Table of volume per atom and minimum direct gap for crystals of two elements

The table lists the volume per atom and minimum direct gap of 18 crystals of two elements, calculated with r2SCAN+rVV10 in the unnamed plane-wave code. The mean atomic mass is not a computed result. It follows from the chemical formula.

| crystal | mean atomic mass (u) | volume per atom (Å³) | minimum direct gap (eV) |
|---|---|---|---|
| Nb2O5 (P2/m) | 38 | 13.7 | 2.977 |
| ZrC (zinc blende) | 52 | 16.4 | 0.723 |
| ZnO (P4_2/mnm) | 41 | 12.2 | 1.161 |
| SnS (Cmcm) | 75 | 23.9 | 0.913 |
| Se2C (Pbcn) | 57 | 29.0 | 2.313 |
| ZrO2 (P4_2/nmc) | 41 | 11.2 | 4.704 |
| Te2C (Pa-3) | 89 | 35.3 | 1.481 |
| GeSe (Pnma) | 76 | 23.8 | 1.021 |
| GaTe (P6_3mc) | 99 | 30.4 | 1.114 |
| Sc2O3 (R-3) | 28 | 12.2 | 4.698 |
| Si4Sn (R3m) | 46 | 22.7 | 0.550 |
| PbI2 (P6_3mc) | 154 | 42.4 | 2.593 |
| In2O3 (Pbcn) | 56 | 12.2 | 1.599 |
| SnS2 (CdI2 type) | 61 | 23.1 | 2.216 |
| SiGe (Imm2) | 50 | 21.2 | 1.302 |
| ZrO2 (fluorite) | 41 | 10.9 | 4.283 |
| BaI2 (R-3m) | 130 | 50.5 | 4.251 |
| SnC (P6_3mc) | 65 | 16.0 | 1.056 |

Crystals with a larger volume per atom tend to have a higher mean atomic mass as well. The trend does not hold for Sc2O3 against ZrO2 (fluorite). Although Sc2O3 has a larger volume per atom, 12.2 Å³ compared with 10.9 Å³, its mean atomic mass of 28 u is lower than the 41 u of ZrO2 (fluorite).

Likewise, the volume per atom of Si4Sn is larger than that of In2O3 (22.7 Å³ against 12.2 Å³), but its mean atomic mass, at 46 u, is lower than that of In2O3 (56 u). Of all entries, BaI2 has the largest volume per atom, at 50.5 Å³. ZrO2 (fluorite) has the smallest, at 10.9 Å³.